The following table contains calculated electron affinity and band gap for 18 films that contain phosphorus. The calculations used PBE+D3 as implemented in CP2K. Structural relaxation preceded these calculations and was performed with PBE.

```
crystal               crystal structure    film  electron affinity (eV)  band gap (eV)
K3P(0001)                      P6_3/mmc  15.2 Å                    1.86            0.2
CaGa2P2(11-20)                 P6_3/mmc   3.9 Å                    3.16            0.7
Li3P(11-20)                    P6_3/mmc  10.6 Å                    3.30            1.0
AlPO4(001)                         P2_1  13.5 Å                    3.32            4.5
Al2Ga3As3P2(11-20)                  R3m   4.0 Å                    3.75            1.9
Ga5SbAs2P2(11-20)                   R3m   4.1 Å                    3.78            1.6
Al3Ga3Sb3As2P(10-10)               P31m  18.8 Å                    3.94            0.5
Ga2In3P5(100)                     I-4m2   8.2 Å                    3.97            1.3
Al5As4P(11-20)                      R3m   8.0 Å                    4.11            1.2
GaIn4As3P2(100)                    Imm2   8.5 Å                    4.11            0.9
CdSnSbP(11-20)                      R3m   4.4 Å                    4.25            1.0
Al3Ga2As2P3(11-20)                  R3m   7.9 Å                    4.25            1.3
AgPS3(110)                         C2/m  11.3 Å                    4.27            1.5
ZnSiAsP(11-20)                      R3m   3.9 Å                    4.42            0.5
Al4AsP3(11-20)                      R3m   7.9 Å                    4.44            1.4
Mg2PBr(11-20)                       R3m  12.7 Å                    4.48            0.9
Ga4SbAsP2(11-20)                    R3m   6.1 Å                    4.68            0.3
Ga2In2AsP3(11-20)                   R3m   6.1 Å                    4.69            0.6
```

Ga2In2AsP3(11-20) has the largest electron affinity in the table, 4.69 eV. The smallest value, 1.86 eV, belongs to K3P(0001). Among the crystals listed, the electron affinity gives no clear indication of the band gap. Li3P(11-20) and AlPO4(001) differ little in electron affinity, 3.30 eV compared with 3.32 eV, but considerably in band gap, 1.0 eV compared with 4.5 eV.